**Films that contain niobium: calculated density of states near the Fermi level and mean nearest-neighbour distance**

We calculated the density of states near the Fermi level and mean nearest-neighbour distance of 11 films that contain niobium with r2SCAN as implemented in the unnamed code, and the table that follows reports the values obtained.

| crystal | crystal structure | film | DOS within 0.2 eV of the Fermi level (states/eV per atom) | mean nearest-neighbour distance (Å) |
|---|---|---|---|---|
| Hf4Nb2Si3(100) | – | 10 Å, Nb at the surface | 0.9 | 2.667 |
| Nb2V2CN3(100) | Imm2 | 5.7 Å | 0.6 | 2.003 |
| Nb4WMo5(110) | P4/mmm | 6.8 Å | 1.1 | 2.720 |
| NbSi2(100) | I4/mmm | 6.6 Å | 0.4 | 2.537 |
| TiNbC2(110) | P4/mmm | 6.6 Å | 0.3 | 2.145 |
| Ta2NbC3(001) | Immm | 14.1 Å | 0.4 | 2.180 |
| HfTaNbC3(110) | I4mm | 4.5 Å | 0.4 | 2.174 |
| Nb8Au(101) | I4/mmm | 6.4 Å | 1.0 | 2.679 |
| TaNbAl6(010) | C2/m | 3.8 Å | 0.7 | 2.642 |
| Nb4Sn3(101) | I4/mmm | 3.5 Å | 0.9 | 2.705 |
| Nb2VSn(010) | Ama2 | 3.7 Å | 1.0 | 2.546 |

Crystals with a larger mean nearest-neighbour distance tend to have a higher density of states near the Fermi level as well, although the trend is not strict. One pair that departs from this trend is Hf4Nb2Si3(100) and Nb2VSn(010). Although the mean nearest-neighbour distance of Hf4Nb2Si3(100) is larger (2.667 Å compared with 2.546 Å), its density of states near the Fermi level of 0.9 states/eV per atom is lower than the 1.0 states/eV per atom found for Nb2VSn(010). At the upper end of the mean nearest-neighbour distance values stands Nb4WMo5(110) with 2.720 Å, and at the lower end stands Nb2V2CN3(100) with 2.003 Å. Although the mean nearest-neighbour distance is almost identical for NbSi2(100) (2.537 Å) and Nb2VSn(010) (2.546 Å), their density of states near the Fermi level differs markedly, at 0.4 states/eV per atom against 1.0 states/eV per atom.